### Density of states near the Fermi level, distance to the site's neighbours and substitution energy for a set of point defects in crystals that contain molybdenum

The table lists the density of states near the Fermi level, distance to the site's neighbours and substitution energy of 7 point defects in crystals that contain molybdenum, calculated with PBEsol in the unnamed code.

\begin{tabular}{lrrrrr}
\hline
crystal & crystal structure & defect & DOS within 0.4 eV of the Fermi level (states/eV per atom) & mean distance to neighbours (Å) & substitution energy (eV) \\
\hline
MoN & P6\_3/mmc & Gd-doped, cell of 32 atoms & 0.403 & 2.312 & -0.99 \\
MoB2 & R-3m & V-doped, cell of 24 atoms & 0.311 & 2.293 & -0.58 \\
WMoSi2Ge2 & Amm2 & Zr-doped, cell of 36 atoms & 0.252 & 2.707 & -0.34 \\
MoP & WC type & Ta-doped, cell of 36 atoms & 0.412 & 2.466 & -0.30 \\
Mo3B2 & P4/mbm & Nb-doped, cell of 30 atoms & 0.519 & 2.627 & -0.23 \\
Mo & bcc & Rh-doped, cell of 32 atoms & 0.718 & 2.749 & 0.47 \\
VMoN2 & P-6m2 & Sb-doped, cell of 36 atoms & 0.475 & 2.247 & 6.90 \\
\hline
\end{tabular}

The density of states near the Fermi level and the substitution energy generally rise together across the table. Gd-doped MoN and Zr-doped WMoSi2Ge2 run against this tendency: Gd-doped MoN has the higher density of states near the Fermi level (0.403 states/eV per atom against 0.252 states/eV per atom), yet its substitution energy is lower (-0.99 eV against -0.34 eV). The defect energies refer to neutral defects and to exchange of atoms with the pure elements.